### Crystals that contain selenium: formation energy, bulk modulus, density and band gap

Listed here are 7 crystals that contain selenium together with their formation energy, bulk modulus, density and band gap. The values were computed with r2SCAN in VASP 6.6.1.

```
crystal   structure  formation energy (eV/atom)  bulk modulus (GPa)  density (g/cm³)  band gap (eV)
CdHg4Se5       Imm2                     -0.3392               50.46             7.36          0.000
Cd3SeS2       P-3m1                     -0.6839               78.83             6.26          0.270
Sn2SeO3        R-3m                     -1.3260               83.97             5.90          2.096
ThSbSe       P4/nmm                     -1.4578               84.02             8.89          0.000
NiSe      NiAs type                     -0.2726              125.06             7.53          0.000
CsKCdSe2      P-4m2                     -0.8014               26.19             4.13          1.247
GaInSe2      P4/mmm                     -0.4557               61.59             6.18          0.000
```

Of all entries, ThSbSe has the highest density (8.89 g/cm³) and CsKCdSe2 the lowest (4.13 g/cm³). The data indicate that a lower density is usually found alongside a larger band gap. Cd3SeS2 and GaInSe2 do not follow the tendency. The band gap is 0.270 eV for Cd3SeS2 and 0.000 eV for GaInSe2, so larger for Cd3SeS2, while the density of Cd3SeS2 (6.26 g/cm³) is higher than that of GaInSe2 (6.18 g/cm³).